### Values of volumes per atom in crystals of two elements

Here are 9 crystals of two elements with their volumes per atom. The values were calculated with PBE, using VASP 6.6.1. The mean atomic mass is fixed by the formula, so it is not something the calculations produced. With PBE, expect volumes slightly above measured values and densities slightly below them.

```json
[
  {"crystal": "NaH2", "structure": "Cmcm", "mean atomic mass (u)": 8, "volume per atom (Å³)": 18.14},
  {"crystal": "Ti6C", "structure": "P6/mmm", "mean atomic mass (u)": 43, "volume per atom (Å³)": 18.10},
  {"crystal": "Ti3Ge2", "structure": "P-3m1", "mean atomic mass (u)": 58, "volume per atom (Å³)": 18.06},
  {"crystal": "Si2Sb", "structure": "P4/mbm", "mean atomic mass (u)": 59, "volume per atom (Å³)": 22.74},
  {"crystal": "NaPr", "structure": "rock salt", "mean atomic mass (u)": 82, "volume per atom (Å³)": 36.86},
  {"crystal": "InRu2", "structure": "F-43m", "mean atomic mass (u)": 106, "volume per atom (Å³)": 18.61},
  {"crystal": "Dy2H", "structure": "CdI2 type", "mean atomic mass (u)": 109, "volume per atom (Å³)": 21.25},
  {"crystal": "CdI", "structure": "wurtzite", "mean atomic mass (u)": 120, "volume per atom (Å³)": 43.38},
  {"crystal": "Ta4Ga", "structure": "P6/mmm", "mean atomic mass (u)": 159, "volume per atom (Å³)": 29.95}
]
```

The volume per atom ranges from 18.06 Å³ for Ti3Ge2 up to 43.38 Å³ for CdI. The volume per atom and the mean atomic mass mostly move together in this table, with a larger volume per atom usually meaning a higher mean atomic mass. Compare NaH2 with Ti3Ge2: the volume per atom is 18.14 Å³ for NaH2 and 18.06 Å³ for Ti3Ge2, so NaH2 has the larger volume per atom. Even so, its mean atomic mass of 8 u is lower than the 58 u of Ti3Ge2. The same kind of exception shows up for Si2Sb and InRu2. Going by volume per atom, Si2Sb is ahead with 22.74 Å³ to 18.61 Å³, and still its mean atomic mass of 59 u is lower than the 106 u we get for InRu2.